Crystals of two elements: density, density of states near the Fermi level and mean nearest-neighbour distance

Here we look at 11 crystals of two elements. Their density, density of states near the Fermi level and mean nearest-neighbour distance were calculated with TM in VASP and are given in the table. We list the mean atomic mass for reference. It is worked out from the formula, not from the calculations.

```
crystal   structure  density (g/cm³)  DOS within 0.2 eV of the Fermi level (states/eV per atom)  mean nearest-neighbour distance (Å)  mean atomic mass (u)
CrB3           R-3m              4.5                                                        0.2                                 1.82                 21.11
ZnS       rock salt              5.0                                                        0.2                                 2.52                 48.72
Sn7C          P-43m              6.0                                                        0.3                                 2.49                105.37
CdO       rock salt              8.1                                                        0.2                                 2.36                 64.20
FeCo      CsCl type              8.6                                                        0.7                                 2.44                 57.39
MoC         WC type              8.7                                                        0.2                                 2.19                 53.98
CuPd      CsCl type             10.8                                                        1.0                                 2.57                 84.98
FePd3    Cu3Au type             11.0                                                        0.8                                 2.71                 93.78
Pd3Ru    Cu3Au type             12.1                                                        1.5                                 2.73                105.08
ZrAu         P4/nmm             12.2                                                        0.5                                 2.87                144.10
Hf3C2          R-3m             12.7                                                        0.5                                 2.25                111.90
```

Crystals with a higher density mostly have a higher mean atomic mass as well. The tendency does not hold everywhere. Compare MoC and Sn7C: the density is 8.7 g/cm³ for MoC and 6.0 g/cm³ for Sn7C, while the mean atomic mass is 53.98 u for MoC and 105.37 u for Sn7C, so the mean atomic mass of MoC is lower. Although the atoms of Sn7C are heavier, it is the less dense of the two because they take up more room, with a volume per atom of 29.1 Å³ against 10.3 Å³ for MoC. Density is the mean atomic mass divided by the volume per atom, so the extra room outweighs the extra mass.